The values in the following table are mean nearest-neighbour distance and surface energy for 18 films with (100) faces that contain oxygen, all computed with SevenNet-l3i5+D3(BJ) in SevenNet 0.13.0.

```
crystal        crystal structure    film  mean nearest-neighbour distance (Å)  surface energy (J/m²)
RbAuO2(100)                 Cmcm   9.4 Å                                 2.22                    0.3
CdSiO3(100)                 C2/m  13.5 Å                                 1.76                    0.3
GeO2(100)               P4_12_12   5.0 Å                                 1.77                    0.6
Sr3SiO(100)                 Pnma   3.5 Å                                 2.60                    0.7
ZrTiO4(100)                I-4m2   3.9 Å                                 1.92                    0.8
Bi2SeO2(100)              I4/mmm   7.7 Å                                 2.34                    0.8
LaClO(100)                P4/nmm  10.3 Å                                 2.56                    0.9
LaCuSeO(100)              P4/nmm   4.0 Å                                 2.36                    0.9
ScTaO4(100)                I-4m2   3.9 Å                                 1.94                    0.9
BaTa2O6(100)                Pbam   9.1 Å                                 2.01                    1.0
YClO(100)                 P4/nmm   5.9 Å                                 2.37                    1.0
HfO2(100)               P4_2/nmc  16.0 Å                                 2.05                    1.6
Al2O3(100)                  Pbcn   3.5 Å                                 1.83                    1.8
ZrHfO4(100)                 P2_1  15.1 Å                                 2.06                    1.9
ZrO2(100)               P4_2/nmc   5.4 Å                                 2.09                    1.9
MgZnCdO3(100)             P2_1/m   5.5 Å                                 2.03                    1.9
SiGeO4(100)               Pmn2_1   8.3 Å                                 1.76                    2.3
Mg4NiO5(100)                C2/m   8.6 Å                                 1.98                    3.4
```

Sorting by surface energy does not bring the mean nearest-neighbour distances into any recognisable order.